Films with (11-20) faces, minimum direct gap, ionisation energy and electron affinity

I calculated the minimum direct gap, ionisation energy and electron affinity of 11 films with (11-20) faces with RPBE in GPAW, and the table below lists the results. Geometries: relaxed earlier with PBE, then kept fixed for these calculations.

| crystal | crystal structure | film | minimum direct gap (eV) | ionisation energy (eV) | electron affinity (eV) |
|---|---|---|---|---|---|
| ZnCdO2(11-20) | P3m1 | 6.9 Å | 1.0 | 5.653 | 4.683 |
| HgCdSe2(11-20) | P3m1 | 6.6 Å | 1.4 | 5.625 | 4.211 |
| GaCuPCl(11-20) | R3m | 5.8 Å | 1.4 | 5.420 | 4.179 |
| InCuTe2(11-20) | P3m1 | 8.8 Å | 0.3 | 4.449 | 4.147 |
| GaAlN2(11-20) | P3m1 | 4.8 Å | 1.6 | 5.298 | 3.713 |
| MgCd2Te3(11-20) | P3m1 | 9.3 Å | 1.8 | 5.421 | 3.614 |
| Zn2SeS(11-20) | P3m1 | 5.9 Å | 2.5 | 5.988 | 3.442 |
| SiGeSn2(11-20) | R3m | 8.7 Å, H-capped | 1.1 | 4.419 | 3.417 |
| AlGaB2N4(11-20) | P3m1 | 7.2 Å | 2.1 | 4.917 | 2.804 |
| Ge(11-20) | P6_3/mmc | 4.1 Å, H-capped | 3.2 | 5.230 | 2.385 |
| Li2ClF(11-20) | P3m1 | 10.7 Å | 5.7 | 7.239 | 1.586 |

Of all rows, Li2ClF(11-20) shows the largest minimum direct gap, at 5.7 eV. The smallest minimum direct gap belongs to InCuTe2(11-20), at 0.3 eV. On the whole the electron affinity falls as the minimum direct gap rises, with some exceptions.

GaAlN2(11-20) and SiGeSn2(11-20) do not fit the trend: minimum direct gap 1.6 eV against 1.1 eV, yet electron affinity 3.713 eV against 3.417 eV, so the electron affinity of GaAlN2(11-20) is larger. There is one more case of this kind. Although the minimum direct gap of HgCdSe2(11-20) (1.4 eV) is larger than that of InCuTe2(11-20) (0.3 eV), the electron affinity of HgCdSe2(11-20) is larger, 4.211 eV compared with 4.147 eV for InCuTe2(11-20).